**Data set of crystals that contain aluminium with bulk modulus, volume per atom and Young's modulus**

With MACE-MPA-0 in MACE, the bulk modulus, volume per atom and Young's modulus were calculated for 13 crystals that contain aluminium. The table collects the results.

```
crystal         structure  bulk modulus (GPa)  volume per atom (Å³)  Young's modulus (GPa)
Al2GaSbN4              Pm              127.53                12.952                   81.4
Ti3NbAl12           Im-3m              118.22                15.594                  157.0
YAlCo3Si           P6/mmm              138.52                14.326                  189.4
AlGa3Bi3P            Pmm2               47.02                29.375                   45.4
AlGa                 R-3m               70.99                17.317                   45.9
ScAlGa4In2O12          P1              130.29                11.893                  126.1
ZrAl3          Cu3Au type              106.40                17.147                  155.0
ScAlCu2O4            C2/m              149.27                11.683                  156.7
ZnAl2Ga2CdO8         C2/m              177.97                10.841                  198.5
Zr4Al2CO            P-3m1              126.51                16.793                  168.0
Ti3Al2Cu             P2/m              117.85                15.605                  144.3
Ba3LaTaAl3O12        Amm2              147.14                12.570                  207.3
TiTaAl2              C2/m              152.88                16.314                  175.1
```

- A higher bulk modulus usually goes with a higher Young's modulus in this table, with some exceptions.
- One exception is Al2GaSbN4: its bulk modulus is higher than that of ZrAl3 (127.53 GPa against 106.40 GPa), yet its Young's modulus is lower, at 81.4 GPa against 155.0 GPa.
- Similar bulk modulus (127.53 GPa for Al2GaSbN4, 126.51 GPa for Zr4Al2CO) goes here with a clearly different Young's modulus (81.4 GPa and 168.0 GPa).
- The 5 crystals that contain gallium have a mean Young's modulus of 99.5 GPa. For the others, the mean is 169.1 GPa.
- Of all entries, Ba3LaTaAl3O12 has the highest Young's modulus (207.3 GPa) and AlGa3Bi3P the lowest (45.4 GPa).